Computed density of states near the Fermi level, Fermi velocity and lattice parameter a for crystals with the Heusler structure

The following table contains calculated density of states near the Fermi level, Fermi velocity and lattice parameter a for 8 crystals with the Heusler structure. The calculations were done with optB88-vdW in CP2K. Note on the mean atomic mass: it follows from the formula and does not depend on the calculations.

```
crystal	DOS within 0.2 eV of the Fermi level (states/eV per atom)	mean Fermi velocity (×10⁵ m/s)	mean atomic mass (u)	a (Å)
Al2NiRu	0.42	4.37	53	5.901
Al2CoRu	0.53	4.85	53	5.872
LiRh2As	0.63	2.38	72	5.971
AlRu2Mo	0.97	2.38	81	6.136
Mg2AgAu	0.26	13.38	88	6.638
Sc2AgAu	0.81	3.76	99	6.800
AlRu2W	1.04	2.42	103	6.137
YPt2Sn	0.51	7.56	149	6.868
```

- As a rule, though with some exceptions, I find a higher mean atomic mass for crystals whose lattice parameter a is larger.
- This does not hold for Mg2AgAu and AlRu2W. Although the lattice parameter a of Mg2AgAu is larger (6.638 Å compared with 6.137 Å), its mean atomic mass of 88 u is lower than the 103 u of AlRu2W.
- The 4 crystals that contain ruthenium have a mean lattice parameter a of 6.011 Å, compared with 6.569 Å for the others.
- The lattice parameter a ranges from 5.872 Å for Al2CoRu to 6.868 Å for YPt2Sn.